### Computed bulk modulus, elastic constant C11, Young's modulus and Debye temperature across crystals of space group P6_222

This entry collects 12 crystals of space group P6_222. For each one, the bulk modulus, elastic constant C11, Young's modulus and Debye temperature were calculated with MACE-MPA-0, and the runs were done in MACE.

| crystal | bulk modulus (GPa) | C11 (GPa) | Young's modulus (GPa) | elastic Debye temperature (K) |
|---|---|---|---|---|
| VSi2 | 224.8 | 424.9 | 365.7 | 797.10 |
| Mg2Pd | 64.6 | 106.3 | 65.6 | 293.14 |
| CaTeO4 | 52.6 | 92.2 | 46.5 | 283.34 |
| NbSi2 | 228.5 | 387.2 | 338.3 | 661.71 |
| VGa2 | 123.2 | 199.7 | 116.3 | 336.89 |
| CaSeO4 | 58.1 | 92.2 | 73.2 | 399.35 |
| MoSi2 | 261.1 | 482.2 | 426.8 | 730.70 |
| TiSi2 | 169.2 | 290.3 | 283.1 | 724.91 |
| CrSi2 | 205.7 | 365.0 | 339.7 | 757.89 |
| Mg2Co | 64.6 | 106.2 | 64.6 | 341.97 |
| MoPb2 | 71.2 | 92.3 | 80.9 | 185.05 |
| MoSn2 | 95.5 | 141.3 | 128.0 | 283.88 |

The 5 crystals that contain silicon have a mean elastic constant C11 of 389.9 GPa. The others average 118.6 GPa. As a rough rule in this set, the higher the bulk modulus, the higher the elastic constant C11, with some pairs breaking the pattern. There are exceptions, MoPb2 among them. Its bulk modulus (71.2 GPa) is higher than that of Mg2Pd (64.6 GPa), while its elastic constant C11 (92.3 GPa) is lower than that of Mg2Pd (106.3 GPa).